Transverse speed of sound, basal-plane thermal expansion coefficient at 300 K and lattice parameter a of crystals of space group P3m1 that contain antimony

We collect here the transverse speed of sound, basal-plane thermal expansion coefficient at 300 K and lattice parameter a of 9 crystals of space group P3m1 that contain antimony. PET-OMAD-S calculations in UPET provide every value.

| crystal | transverse speed of sound (km/s) | basal-plane thermal expansion coefficient at 300 K (×10⁻⁶/K) | a (Å) |
|---|---|---|---|
| AlBSbP | 3.441 | -7.2 | 3.7464 |
| Al3Sb2P | 2.787 | 1.6 | 4.1821 |
| Al4SbAs3 | 2.844 | 1.8 | 4.0838 |
| Ga4SbAs3 | 2.471 | 3.9 | 4.0667 |
| In4SbAs3 | 1.966 | 5.9 | 4.3707 |
| GaAlSb2 | 2.319 | 5.9 | 4.3222 |
| Al4Sb3As | 2.655 | 6.9 | 4.2545 |
| Ga2BSb3 | 2.329 | 7.8 | 4.0910 |
| Ga2SbAs | 2.329 | 11.2 | 4.1472 |

On the whole, the basal-plane thermal expansion coefficient at 300 K falls as the transverse speed of sound rises: where the transverse speed of sound is higher, the basal-plane thermal expansion coefficient at 300 K is mostly smaller. Compare Ga2BSb3 with In4SbAs3: the transverse speed of sound of Ga2BSb3, 2.329 km/s, exceeds that of In4SbAs3, 1.966 km/s, yet the basal-plane thermal expansion coefficient at 300 K of Ga2BSb3, 7.8 ×10⁻⁶/K, is larger than the 5.9 ×10⁻⁶/K of In4SbAs3. Of the crystals in the table, 4 contain gallium. Their mean basal-plane thermal expansion coefficient at 300 K is 7.2 ×10⁻⁶/K, against 1.8 ×10⁻⁶/K for the remainder. Of all entries, Ga2SbAs shows the largest basal-plane thermal expansion coefficient at 300 K (11.2 ×10⁻⁶/K), while AlBSbP shows the smallest (-7.2 ×10⁻⁶/K).